# Densities of states near the Fermi level of crystals of space group P3m1

We calculated the densities of states near the Fermi level of 7 crystals of space group P3m1 with rVV10, using VASP 6.6.1, and collected the results in the table. The structures used here come from an earlier relaxation with PBE+D3(BJ), a different method. Mean atomic masses were taken from the formulas, not from the calculations.

```
crystal,DOS within 0.2 eV of the Fermi level (states/eV per atom),mean atomic mass (u)
Al2B2PN3,0.230,18.6
TiMo2SeS5,0.206,53.2
TaWSeS3,0.434,90.0
Pt3Se5S,0.215,112.5
AlCuBi2Se5,0.083,100.4
VWSeS3,0.241,68.3
NbWSeS3,0.466,75.3
```

- Among these crystals, AlCuBi2Se5 has the lowest density of states near the Fermi level (0.083 states/eV per atom) and NbWSeS3 the highest (0.466 states/eV per atom).
- Knowing the density of states near the Fermi level of a crystal here tells you little about its mean atomic mass.
- Here a step down the group does not always shift the density of states near the Fermi level the same way: VWSeS3 0.241 states/eV per atom, NbWSeS3 0.466 states/eV per atom, TaWSeS3 0.434 states/eV per atom.
- Averaged over the 3 crystals that contain tungsten, the density of states near the Fermi level is 0.380 states/eV per atom. The remaining crystals average 0.183 states/eV per atom.

Keep in mind that such calculations cannot show whether every one of these crystals can be made, and some are known only on paper.